## Results for crystals of space group R3m that contain carbon: density, density of states near the Fermi level and formation energy

Here I collect 11 crystals of space group R3m that contain carbon together with their density, density of states near the Fermi level and formation energy. All values come from my own PBEsol calculations in SIESTA.

```json
[
  {"crystal": "TiCrC", "density (g/cm³)": 5.58, "DOS within 0.2 eV of the Fermi level (states/eV per atom)": 0.84, "formation energy (eV/atom)": -0.4091},
  {"crystal": "HfTaSiC", "density (g/cm³)": 11.46, "DOS within 0.2 eV of the Fermi level (states/eV per atom)": 0.58, "formation energy (eV/atom)": -0.6256},
  {"crystal": "HfMoSiC", "density (g/cm³)": 9.31, "DOS within 0.2 eV of the Fermi level (states/eV per atom)": 0.44, "formation energy (eV/atom)": -0.4621},
  {"crystal": "NbSi4Ge4C", "density (g/cm³)": 4.35, "DOS within 0.2 eV of the Fermi level (states/eV per atom)": 0.42, "formation energy (eV/atom)": 0.3530},
  {"crystal": "GeSn5C4", "density (g/cm³)": 6.38, "DOS within 0.2 eV of the Fermi level (states/eV per atom)": 0.32, "formation energy (eV/atom)": 0.8143},
  {"crystal": "HfTa2MoC4", "density (g/cm³)": 12.83, "DOS within 0.2 eV of the Fermi level (states/eV per atom)": 0.32, "formation energy (eV/atom)": -0.6474},
  {"crystal": "TaNbCN", "density (g/cm³)": 11.45, "DOS within 0.2 eV of the Fermi level (states/eV per atom)": 0.29, "formation energy (eV/atom)": -1.0834},
  {"crystal": "HfTa2NbC4", "density (g/cm³)": 12.50, "DOS within 0.2 eV of the Fermi level (states/eV per atom)": 0.29, "formation energy (eV/atom)": -0.8212},
  {"crystal": "Si3C", "density (g/cm³)": 2.77, "DOS within 0.2 eV of the Fermi level (states/eV per atom)": 0.22, "formation energy (eV/atom)": 0.2460},
  {"crystal": "Ge4SnPb4C", "density (g/cm³)": 7.14, "DOS within 0.2 eV of the Fermi level (states/eV per atom)": 0.21, "formation energy (eV/atom)": 0.5682},
  {"crystal": "Si6SnC", "density (g/cm³)": 3.29, "DOS within 0.2 eV of the Fermi level (states/eV per atom)": 0.10, "formation energy (eV/atom)": 0.2749}
]
```

Where the formation energy is higher, the density is mostly lower. I would point to GeSn5C4 and Si3C as a case that goes against this. Although GeSn5C4 has the higher formation energy (0.8143 eV/atom, compared with 0.2460 eV/atom), its density (6.38 g/cm³) is higher than that of Si3C (2.77 g/cm³). I find the highest density for HfTa2MoC4, at 12.83 g/cm³, and the lowest for Si3C, at 2.77 g/cm³. The mean density is 12.06 g/cm³ for the 4 crystals that contain tantalum and 5.55 g/cm³ for all others.